For 11 films with (001) faces, the work function and density of states near the Fermi level have been calculated with LDA, using SIESTA 5.4.2. The results are collected in the table below. All calculations start from structures that had previously been relaxed with PBE.

```
crystal          crystal structure    film  work function (eV)  DOS within 0.2 eV of the Fermi level (states/eV per atom)
Nb3Mo4(001)                   C2/m  14.2 Å               3.357                                                       0.79
ZrC(001)                 rock salt   7.1 Å               3.965                                                       0.19
Al2Ni(001)                    Immm   4.0 Å               4.018                                                       0.75
TiSe(001)                     Pnma   6.3 Å               4.229                                                       0.97
Ni3Cu2Sn2(001)                C2/m  14.5 Å               4.277                                                       0.65
PtRu2(001)                    Immm  16.5 Å               4.407                                                       1.35
TaW2Si6(001)                  Fmmm  13.8 Å               4.535                                                       0.48
TaTeS(001)                   F-43m  16.0 Å               4.839                                                       0.50
NiPd2IrGe2(001)              P-4m2  12.9 Å               4.868                                                       0.49
PtSb2(001)                    Pa-3   9.8 Å               4.872                                                       0.37
Pt4Ir(001)                    I4/m   7.9 Å               5.915                                                       1.60
```

At the upper end of the range, Pt4Ir(001) reaches a work function of 5.915 eV. At the lower end stands Nb3Mo4(001), with 3.357 eV. Within this set of crystals, the density of states near the Fermi level gives no reliable indication of the work function.